This table gives calculated values of the lattice parameter a, effective hole mass and elastic constant C12 for 6 crystals of space group P3m1 that contain carbon. The calculations used r2SCAN as implemented in the unnamed code.

```
crystal,a (Å),hole mass (mₑ),C12 (GPa)
ZrSiC2,3.334,1.2,95.3
Si7GeC8,3.096,0.6,107.7
Si5SnC6,3.160,0.6,102.0
SiSnC2,3.320,0.5,91.5
GeC,3.226,0.4,89.5
SiPbC2,3.397,0.3,79.6
```

The largest effective hole mass in the table belongs to ZrSiC2 (1.2 mₑ), the smallest to SiPbC2 (0.3 mₑ). There is a tendency for a higher elastic constant C12 to go with a larger effective hole mass. One counterexample is Si7GeC8, whose elastic constant C12 of 107.7 GPa is higher than that of ZrSiC2 (95.3 GPa), although its effective hole mass, 0.6 mₑ, is smaller than the 1.2 mₑ of ZrSiC2.